Crystals of space group P31c: lattice parameter c and minimum optical phonon frequency

Below are the lattice parameter c and minimum optical phonon frequency of 7 crystals of space group P31c. They were calculated with MACE, using MACE-MPA-0.

```
crystal   c (Å)  min. optical phonon at Γ (cm⁻¹)
Ge3N4    6.0173                           114.03
Ge3As4   7.5515                            27.63
KAlGeO4  9.1608                           -56.41
Ge3Sb4   8.0450                            20.26
Ge3P4    7.2492                            45.66
KAlSnO4  9.6024                           -86.91
Sn3N4    6.6061                            63.61
```

Ranking the entries by lattice parameter c gave the opposite sequence to ranking them by minimum optical phonon frequency, in every position. The calculated minimum optical phonon frequency was highest for Ge3N4 (114.03 cm⁻¹) and lowest for KAlSnO4 (-86.91 cm⁻¹).

Imaginary phonon frequencies were listed in the table as negative numbers. Where such a value appeared, the structure was taken to be unstable in this form.